# Table of volume per atom, Young's modulus and Debye temperature for crystals of three elements

Here we collect 9 crystals of three elements and list their volume per atom, Young's modulus and Debye temperature. All values were calculated with PBEsol, using the unnamed code.

<table>
<tr><th>crystal</th><th>structure</th><th>volume per atom (Å³)</th><th>Young's modulus (GPa)</th><th>elastic Debye temperature (K)</th></tr>
<tr><td>Th3LaZn2</td><td>Fmm2</td><td>25.906</td><td>73</td><td>185.09</td></tr>
<tr><td>MgZn4Te5</td><td>I-4m2</td><td>28.941</td><td>53</td><td>212.01</td></tr>
<tr><td>TaIrGe</td><td>half-Heusler</td><td>17.657</td><td>217</td><td>309.73</td></tr>
<tr><td>Al3Ru3W2</td><td>P-6m2</td><td>14.277</td><td>197</td><td>355.64</td></tr>
<tr><td>TiCu4Ag</td><td>F-43m</td><td>12.949</td><td>185</td><td>403.15</td></tr>
<tr><td>Si7Ge4Sn</td><td>Cm</td><td>21.892</td><td>125</td><td>429.19</td></tr>
<tr><td>Ga6P5N</td><td>P31m</td><td>18.345</td><td>142</td><td>448.76</td></tr>
<tr><td>Hf3C2N</td><td>P-3m1</td><td>11.990</td><td>478</td><td>558.79</td></tr>
<tr><td>Al4GaCo5</td><td>P4/mmm</td><td>11.284</td><td>288</td><td>599.11</td></tr>
</table>

Of all the crystals listed, MgZn4Te5 has the largest volume per atom (28.941 Å³) and Al4GaCo5 the smallest (11.284 Å³). In most cases, going to a crystal with a larger volume per atom brings a lower Young's modulus. TaIrGe and TiCu4Ag run against this: TaIrGe has the larger volume per atom (17.657 Å³ against 12.949 Å³), yet its Young's modulus is higher (217 GPa against 185 GPa).